## Computed minimum direct gap and density for crystals that contain carbon

This table gathers minimum direct gap and density for 16 crystals that contain carbon. All of them came from r2SCAN+rVV10 calculations run in the unnamed code.

```json
[
  {"crystal": "ScIn3C3", "structure": "P6_3/mmc", "minimum direct gap (eV)": 0.6, "density (g/cm³)": 6.6},
  {"crystal": "Te2C", "structure": "Cmce", "minimum direct gap (eV)": 0.9, "density (g/cm³)": 4.4},
  {"crystal": "Te2C", "structure": "Pbcn", "minimum direct gap (eV)": 1.0, "density (g/cm³)": 4.3},
  {"crystal": "Te2C", "structure": "R-3c", "minimum direct gap (eV)": 1.3, "density (g/cm³)": 4.4},
  {"crystal": "Te2C", "structure": "Pa-3", "minimum direct gap (eV)": 1.5, "density (g/cm³)": 4.2},
  {"crystal": "ScAl3C3", "structure": "P6_3/mmc", "minimum direct gap (eV)": 1.7, "density (g/cm³)": 3.3},
  {"crystal": "ScGa3C3", "structure": "P6_3/mmc", "minimum direct gap (eV)": 1.8, "density (g/cm³)": 5.7},
  {"crystal": "Se2C", "structure": "R-3c", "minimum direct gap (eV)": 2.4, "density (g/cm³)": 3.3},
  {"crystal": "AsH5C4SO4", "structure": "P-1", "minimum direct gap (eV)": 3.0, "density (g/cm³)": 2.1},
  {"crystal": "PH5C4SO4", "structure": "P-1", "minimum direct gap (eV)": 3.1, "density (g/cm³)": 1.7},
  {"crystal": "CS2", "structure": "R-3c", "minimum direct gap (eV)": 3.2, "density (g/cm³)": 1.6},
  {"crystal": "SiGe2C3", "structure": "P3m1", "minimum direct gap (eV)": 3.6, "density (g/cm³)": 5.1},
  {"crystal": "H5C4SNO4", "structure": "P-1", "minimum direct gap (eV)": 4.0, "density (g/cm³)": 1.9},
  {"crystal": "HC", "structure": "Pbca", "minimum direct gap (eV)": 4.7, "density (g/cm³)": 1.2},
  {"crystal": "SiH9C3Cl", "structure": "P2_1/m", "minimum direct gap (eV)": 6.4, "density (g/cm³)": 1.2},
  {"crystal": "CO2", "structure": "R-3c", "minimum direct gap (eV)": 7.4, "density (g/cm³)": 1.8}
]
```

The series ScAl3C3 3.3 g/cm³, ScGa3C3 5.7 g/cm³, ScIn3C3 6.6 g/cm³ replaced one element by the next one down its group, and the density rose with each step. Crystals with a higher density mostly had a smaller minimum direct gap. The tendency did not hold for SiGe2C3 and ScAl3C3. Although SiGe2C3 had the higher density, 5.1 g/cm³ against 3.3 g/cm³, its minimum direct gap was larger (3.6 eV against 1.7 eV).